# Minimum optical phonon frequency, Debye temperature and elastic constant C11 of crystals that contain cobalt

This table contains 12 crystals that contain cobalt together with their minimum optical phonon frequency, Debye temperature and elastic constant C11, each calculated with PET-OMat-S as implemented in UPET.

| crystal | structure | min. optical phonon at Γ (cm⁻¹) | elastic Debye temperature (K) | C11 (GPa) |
|---|---|---|---|---|
| ZnFeCo2 | P4/mmm | 179.1 | 436.85 | 227 |
| Al4GaCo5 | P4/mmm | 97.5 | 541.89 | 246 |
| Al4Co3Ni | R3 | 133.7 | 494.96 | 241 |
| Fe2Co3Ag3 | P4mm | 89.3 | 300.74 | 160 |
| ZnCo4Pb | P-6m2 | −90.9 | 235.95 | 206 |
| ZnCo | P6/mmm | 47.1 | 362.26 | 207 |
| TiCoAs | half-Heusler | 243.0 | 465.55 | 255 |
| Li6CoSn2 | P-62m | −28.7 | 285.33 | 59 |
| CoAg | WC type | 84.4 | 291.93 | 206 |
| HfCoSi | half-Heusler | 199.9 | 329.08 | 229 |
| FeCo2Ni | P3m1 | 81.5 | 423.02 | 272 |
| Co2Ni3Si10 | R-3m | 58.9 | 449.70 | 222 |

For most pairs of crystals in the table, the one with the higher elastic constant C11 also has the higher Debye temperature. FeCo2Ni and Al4Co3Ni do not follow this trend. FeCo2Ni has the higher elastic constant C11 (272 GPa against 241 GPa), but its Debye temperature is lower (423.02 K against 494.96 K). Likewise, the elastic constant C11 of HfCoSi (229 GPa) is higher than that of Co2Ni3Si10 (222 GPa), while the Debye temperature of HfCoSi (329.08 K) is lower than that of Co2Ni3Si10 (449.70 K). The highest elastic constant C11 in the table is found for FeCo2Ni, with 272 GPa. The lowest elastic constant C11 is that of Li6CoSn2, with 59 GPa. Although the elastic constant C11 of ZnCo4Pb (206 GPa) is close to that of ZnCo (207 GPa), their Debye temperature differs markedly: 235.95 K against 362.26 K.

Frequencies are reported such that imaginary values carry a negative sign. Any negative entry therefore implies that the corresponding structure is unstable as given.